The table lists the lattice parameter c and volume per atom of 8 crystals of space group Cmc2_1 that contain phosphorus, as calculated with GFN1-xTB in tblite 0.8.0.

```json
[
  {"crystal": "B3PN2", "c (Å)": 4.5973, "volume per atom (Å³)": 7.73},
  {"crystal": "B3AsP2", "c (Å)": 5.3878, "volume per atom (Å³)": 12.34},
  {"crystal": "Al3AsP2", "c (Å)": 6.4448, "volume per atom (Å³)": 21.41},
  {"crystal": "Al3As2P", "c (Å)": 6.4614, "volume per atom (Å³)": 21.49},
  {"crystal": "Al2GaP3", "c (Å)": 6.4746, "volume per atom (Å³)": 21.75},
  {"crystal": "AlGa2P3", "c (Å)": 6.5191, "volume per atom (Å³)": 22.11},
  {"crystal": "Al2InP3", "c (Å)": 6.6200, "volume per atom (Å³)": 22.95},
  {"crystal": "Ga2InP3", "c (Å)": 6.6513, "volume per atom (Å³)": 23.40}
]
```

The order of the crystals by volume per atom is identical to their order by lattice parameter c. A mean lattice parameter c of 6.5040 Å is found for the 5 crystals that contain aluminium. The others average 5.5455 Å. With 6.6513 Å, the lattice parameter c of Ga2InP3 is the largest in the table. That of B3PN2, 4.5973 Å, is the smallest.